Listed below are 9 crystals of three elements with their elastic constant C33, elastic constant C12 and shear modulus, as obtained from PBE calculations in CP2K.

| crystal | structure | C33 (GPa) | C12 (GPa) | shear modulus (GPa) |
|---|---|---|---|---|
| LiPbAs | P4_2/mmc | 38.1 | 22 | 8.03 |
| SnPb6Te7 | R-3 | 58.9 | 17 | 25.22 |
| Pb2TeSe | R-3m | 63.8 | 21 | 26.28 |
| NbSeF2 | P4/mmm | 281.6 | 16 | 39.66 |
| RuBiO3 | R3c | 156.6 | 185 | 54.79 |
| YNi2Si2 | I4/mmm | 222.0 | 63 | 72.09 |
| AlB2As3 | I-4m2 | 202.1 | 23 | 75.43 |
| GaBO3 | R-3c | 253.1 | 147 | 97.84 |
| AlB2N3 | I-4m2 | 585.4 | 34 | 223.54 |

The highest shear modulus in the table belongs to AlB2N3 (223.54 GPa), the lowest shear modulus to LiPbAs (8.03 GPa). A higher elastic constant C33 mostly goes with a higher shear modulus in this set. Against the trend, NbSeF2, although its elastic constant C33 (281.6 GPa) is higher than that of AlB2As3 (202.1 GPa), has a shear modulus of 39.66 GPa, which is lower than the 75.43 GPa of AlB2As3. Splitting the table into the 3 crystals that contain boron and the rest gives a mean shear modulus of 132.27 GPa for the first group and 37.68 GPa for the second.